Table of minimum direct gap and volume per atom for crystals of space group I4/mcm

Listed are 8 crystals of space group I4/mcm with their minimum direct gap and volume per atom, as calculated with PBEsol in Quantum ESPRESSO. Mean atomic masses derive from the formulas, not from the calculations.

```
crystal	minimum direct gap (eV)	mean atomic mass (u)	volume per atom (Å³)
LiHF2	7.984	11.5	7.7
K3SeO4F	4.200	31.0	16.7
CsPbCl3	2.077	89.3	34.3
SrBe2N2	2.072	26.7	11.6
MgHfO3	2.071	50.2	12.2
CsPbBr3	1.653	116.0	39.2
BaBe2N2	1.286	36.7	13.2
K4PbTe3	1.012	93.3	35.2
```

Mean atomic mass and volume per atom tend to rise together, a higher mean atomic mass mostly going with a larger volume per atom. MgHfO3 departs from this: its mean atomic mass is higher than that of K3SeO4F (50.2 u against 31.0 u), yet its volume per atom is smaller (12.2 Å³ against 16.7 Å³). Averaged over the 3 crystals that contain lead, the volume per atom is 36.2 Å³, compared with 12.3 Å³ for the rest.